### Calculated electron affinity, ionisation energy and minimum direct gap for films that contain iodine

For 14 films that contain iodine, electron affinity, ionisation energy and minimum direct gap were calculated with HSE06@PBE in GPAW, and the table gives the results. The crystal structures were relaxed beforehand with PBEsol.

| crystal | crystal structure | film | electron affinity (eV) | ionisation energy (eV) | minimum direct gap (eV) |
|---|---|---|---|---|---|
| In2Tl3I5(110) | – | 15 Å, In at the surface | 3.9 | 5.3 | 1.85 |
| Rb2Tl3I5(110) | – | 15 Å, Rb at the surface | 2.7 | 5.1 | 2.78 |
| Sr2MgH5I(10-10) | – | 9 Å, I at the surface | 2.7 | 5.7 | 3.02 |
| Cs2ZrI6(111) | Fm-3m | 13.3 Å | 3.1 | 6.2 | 3.10 |
| Sn2IF3(110) | Cmcm | 8.1 Å | 2.5 | 6.0 | 3.50 |
| CsPbI3(010) | Pnma | 4.8 Å | 2.6 | 6.5 | 3.89 |
| Rb2Na3I5(110) | – | 11 Å, Rb at the surface | 1.0 | 5.0 | 4.01 |
| KIO3(010) | P2_1/m | 9.6 Å | 2.7 | 7.3 | 4.63 |
| CsI(001) | rock salt | 3.8 Å | 1.3 | 6.0 | 4.73 |
| Li2HIO(001) | Pnma | 9.7 Å | 1.7 | 6.5 | 4.78 |
| Cs2RbI3(110) | I4/mmm | 7.5 Å | 1.3 | 6.2 | 4.86 |
| BaSrI2F2(010) | P2_1/m | 6.8 Å | 1.3 | 6.3 | 4.96 |
| Rb2IBr(110) | P4/mmm | 17.7 Å | 1.4 | 6.4 | 5.01 |
| LiI(001) | rock salt | 5.9 Å | 1.6 | 6.7 | 5.32 |

As a rule, though not in every case, the crystals with a larger minimum direct gap have a smaller electron affinity. An exception is LiI(001). Its minimum direct gap, 5.32 eV, is larger than that of Rb2Na3I5(110), 4.01 eV, but its electron affinity, 1.6 eV, is larger than the 1.0 eV of Rb2Na3I5(110). The tendency likewise fails for KIO3(010) against Sn2IF3(110): a larger minimum direct gap (4.63 eV against 3.50 eV) goes with a larger electron affinity (2.7 eV against 2.5 eV). In2Tl3I5(110) has the largest electron affinity in the table, 3.9 eV. The smallest belongs to Rb2Na3I5(110), with 1.0 eV.